## Mean nearest-neighbour distance, minimum optical phonon frequency and density of crystals that contain lead

Calculations with PET-MAD-S 1.6 in UPET 0.3.1 gave the mean nearest-neighbour distance, minimum optical phonon frequency and density of 7 crystals that contain lead shown in the table.

| crystal | mean nearest-neighbour distance (Å) | min. optical phonon at Γ (cm⁻¹) | density (g/cm³) |
|---|---|---|---|
| CuWPb2Se6 (I4/m) | 2.6085 | -77.56 | 8.0 |
| Cd3Pb3Te4Se2 (P3m1) | 2.8504 | -28.05 | 5.9 |
| Ge7SnPb4 (P3m1) | 2.6323 | 20.93 | 6.7 |
| GeSn5Pb4 (Imm2) | 2.8338 | 22.63 | 6.8 |
| Ca2Ga3Pb3 (P-4m2) | 3.2354 | 24.01 | 7.5 |
| Cd2SnPb2Te5 (R3m) | 3.1259 | 26.56 | 7.3 |
| Si4GePbN8 (R3m) | 1.8815 | 139.11 | 6.2 |

Of all entries, CuWPb2Se6 has the highest density, at 8.0 g/cm³, and Cd3Pb3Te4Se2 the lowest, at 5.9 g/cm³. Mean nearest-neighbour distance and density show no clear relation in this table. Negative values in the phonon frequency table denote imaginary frequencies. A structure with an imaginary frequency is not stable in the given form.